This table covers 11 crystals that contain germanium. Its columns show the density, mean nearest-neighbour distance and Fermi velocity. Each value is the result of a calculation with LDA, done in GPAW 26.7.0.

```
crystal  structure  density (g/cm³)  mean nearest-neighbour distance (Å)  mean Fermi velocity (×10⁵ m/s)
GeSiC2        Pmm2             4.55                                 1.76                             7.5
Ge3C           R3m             5.72                                 2.11                             4.5
GeC      rock salt             7.02                                 2.16                             6.9
LiCo2Ge    Heusler             7.94                                 2.38                             3.6
Ni2SiGe    Heusler             7.87                                 2.46                             6.6
MoGe       WC type             9.21                                 2.54                             4.3
GaSiGe2         P2             5.90                                 2.56                            10.6
GeAs     rock salt             6.54                                 2.66                            14.7
WMoGe         P3m1            12.94                                 2.66                             3.1
GeSnPb2      P-4m2             7.53                                 2.76                             6.7
LaGe2       P6/mmm             6.93                                 2.76                             5.4
```

At the top for density stands WMoGe, with 12.94 g/cm³. At the bottom stands GeSiC2, with 4.55 g/cm³. The Fermi velocity and the density tend to move in opposite directions. Where the Fermi velocity is higher, the density is usually lower. The tendency does not hold for GeC and Ge3C. With 6.9 ×10⁵ m/s against 4.5 ×10⁵ m/s, GeC has the higher Fermi velocity, but with 7.02 g/cm³ against 5.72 g/cm³, its density is higher. Group the crystals by whether they contain carbon. The 3 that do have a mean density of 5.76 g/cm³. The others have 8.11 g/cm³.